## Table of minimum direct gap, ionisation energy and electron affinity for films with (100) faces

For 8 films with (100) faces, the table gives the minimum direct gap, ionisation energy and electron affinity as we calculate them with PW91, using VASP. A relaxation with PBEsol provides the crystal structures for these calculations.

| crystal | crystal structure | film | minimum direct gap (eV) | ionisation energy (eV) | electron affinity (eV) |
|---|---|---|---|---|---|
| GaIn2As3(100) | I-4m2 | 6.3 Å | 0.8 | 4.9 | 4.625 |
| LiAlBr4(100) | Cmmm | 16.8 Å | 0.8 | 6.2 | 5.359 |
| MgHg2SeS2(100) | I-4m2 | 8.4 Å | 1.1 | 5.7 | 4.595 |
| AlB2N3(100) | I-4m2 | 8.1 Å | 1.4 | 5.4 | 3.960 |
| SnO2(100) | rutile | 4.8 Å | 2.0 | 8.1 | 6.209 |
| TiO2(100) | rutile | 11.5 Å | 2.1 | 7.7 | 5.627 |
| Sc2O3(100) | C2/m | 22.6 Å | 3.8 | 6.6 | 2.768 |
| SiO2(100) | P4_12_12 | 5.0 Å | 5.7 | 8.7 | 2.983 |

In most cases, a higher ionisation energy goes with a larger minimum direct gap. The tendency does not hold for LiAlBr4(100) and AlB2N3(100). Although LiAlBr4(100) has the higher ionisation energy of the two, 6.2 eV against 5.4 eV, its minimum direct gap of 0.8 eV is smaller than the 1.4 eV of AlB2N3(100). The tendency fails for SnO2(100) and Sc2O3(100) too. Here SnO2(100) reaches the higher ionisation energy (8.1 eV against 6.6 eV), and yet the minimum direct gap of SnO2(100) is smaller than that of Sc2O3(100), at 2.0 eV compared with 3.8 eV.